### Crystals of space group P6_3/mmc compared by mean nearest-neighbour distance and formation energy

For this exercise we calculated the mean nearest-neighbour distance and formation energy of 8 crystals of space group P6_3/mmc with PET-OMAD-S, using UPET, and collected the results in the table. Mind that the mean atomic mass was not calculated in the same sense as the other columns: it is fixed by the chemical formula.

| crystal | mean atomic mass (u) | mean nearest-neighbour distance (Å) | formation energy (eV/atom) |
|---|---|---|---|
| Hf2InC | 120.95 | 2.47 | −0.773 |
| NbAs | 83.91 | 2.60 | −0.467 |
| SrIn3 | 108.02 | 3.20 | −0.368 |
| WB2 | 68.49 | 1.95 | −0.416 |
| MgZn2 | 51.69 | 2.69 | −0.150 |
| KS | 35.58 | 3.08 | −0.198 |
| TaPbS2 | 113.07 | 2.57 | −0.954 |
| SrPtAs | 119.21 | 2.74 | −0.980 |

Crystals with a higher formation energy mostly have a lower mean atomic mass, although this is a tendency rather than a strict rule. The tendency does not hold for Hf2InC and TaPbS2. The formation energy of Hf2InC is higher, −0.773 eV/atom against −0.954 eV/atom, but its mean atomic mass, 120.95 u, is higher than that of TaPbS2, 113.07 u. No crystal in the table exceeds MgZn2 in formation energy (−0.150 eV/atom), and none falls below SrPtAs (−0.980 eV/atom).